### Computed electron affinity, ionisation energy and band gap, films that contain gallium

Scope: 9 films that contain gallium. Quantities: electron affinity, ionisation energy and band gap. Method: r2SCAN+D3(BJ), run in the unnamed plane-wave code. The geometries used here come from an earlier relaxation with r2SCAN.

| crystal | crystal structure | film | electron affinity (eV) | ionisation energy (eV) | band gap (eV) |
|---|---|---|---|---|---|
| Ga2O3(001) | C2/m | 16.9 Å | 5.313 | 7.06 | 1.8 |
| Al2Ga2GeO8(001) | C2/m | 15.2 Å | 4.843 | 6.99 | 2.2 |
| LuGaO3(11-20) | R3c | 10.8 Å | 3.490 | 6.86 | 3.4 |
| Sr2GaSbO6(100) | I4/m | 8.3 Å | 4.492 | 6.21 | 1.7 |
| AlGa3P2N2(010) | Cm | 5.3 Å | 4.323 | 5.55 | 1.2 |
| GaIn5N6(10-10) | P31m | 15.6 Å | 4.801 | 5.34 | 0.5 |
| AlGaIn2Sb4(010) | Cm | 4.5 Å | 3.717 | 5.10 | 1.4 |
| Ga3InSb2As2(11-20) | P3m1 | 10.7 Å | 4.006 | 4.90 | 0.9 |
| ScGa3C3(11-20) | P-6m2 | 6.9 Å | 3.317 | 3.82 | 0.5 |

- Sorting by ionisation energy shows a tendency: a higher ionisation energy is usually paired with a larger band gap.
- One exception is Ga2O3(001) against LuGaO3(11-20): Ga2O3(001) has the higher ionisation energy (7.06 eV against 6.86 eV), yet its band gap is smaller (1.8 eV against 3.4 eV).
- Averaged over the 4 crystals that contain oxygen, the ionisation energy is 6.78 eV. Over the remaining crystals it is 4.94 eV.